For 10 point defects in crystals that contain sulfur, the maximum gap near the Fermi level and substitution energy were calculated with PBE using the unnamed code. The results are collected in the following table.

| crystal | crystal structure | defect | max. gap near the Fermi level (eV) | substitution energy (eV) |
|---|---|---|---|---|
| Zn2Cd2SiGeS8 | C2/m | Al-doped, cell of 56 atoms | 0.260 | -1.75 |
| Pt4Se7S | – | V-doped, sheet, cell of 24 atoms | 0.562 | -0.37 |
| WS2 | – | Mo-doped, sheet, cell of 36 atoms | 1.750 | -0.20 |
| PbS | rock salt | Se-doped, cell of 32 atoms | 0.472 | 0.03 |
| Cr4AlCuS8 | F-43m | Co-doped, cell of 28 atoms | 0.277 | 1.05 |
| Mg2Zn3SnSe3S3 | P31m | As-doped, cell of 36 atoms | 0.287 | 1.33 |
| HfPtSe2S2 | Imm2 | Ta-doped, cell of 24 atoms | 0.246 | 1.53 |
| Zn3SeS2 | P3m1 | I-doped, cell of 48 atoms | 1.459 | 2.10 |
| ZnS | wurtzite | As-doped, cell of 36 atoms | 1.706 | 2.58 |
| SrLiSbS3 | P2_1/c | Co-doped, cell of 24 atoms | 0.312 | 2.87 |

The substitution energy ranges from -1.75 eV for Al-doped Zn2Cd2SiGeS8 to 2.87 eV for Co-doped SrLiSbS3. No clear relation between substitution energy and maximum gap near the Fermi level can be seen in this table.